Table of electron affinity, ionisation energy and minimum direct gap for films with (001) faces

The table below gives the electron affinity, ionisation energy and minimum direct gap of 7 films with (001) faces, calculated with PBEsol in VASP.

| crystal | crystal structure | film | electron affinity (eV) | ionisation energy (eV) | minimum direct gap (eV) |
|---|---|---|---|---|---|
| MgO(001) | – | 8 Å, Mg at the surface | 1.639 | 5.27 | 3.6 |
| AlN(001) | rock salt | 6.1 Å | 1.663 | 4.94 | 3.3 |
| HfSe2(001) | P2_1/c | 9.7 Å | 4.349 | 5.27 | 1.0 |
| BaSeS3(001) | P2_1/m | 13.6 Å | 3.906 | 4.92 | 1.0 |
| KHgSe(001) | C2/m | 14.5 Å | 2.475 | 3.29 | 1.0 |
| SnO2(001) | – | 8 Å, Sn at the surface | 5.917 | 6.46 | 0.6 |
| MgSn2O5(001) | Cmcm | 5.1 Å | 5.706 | 5.91 | 0.3 |

The electron affinity and the minimum direct gap tend to move in opposite directions: crystals with a larger electron affinity mostly show a smaller minimum direct gap. This does not hold for SnO2(001) and MgSn2O5(001). The electron affinity of SnO2(001) is larger, at 5.917 eV against 5.706 eV, but its minimum direct gap is larger, at 0.6 eV against 0.3 eV. At 3.6 eV, the minimum direct gap of MgO(001) is the largest in the table. That of MgSn2O5(001), at 0.3 eV, is the smallest.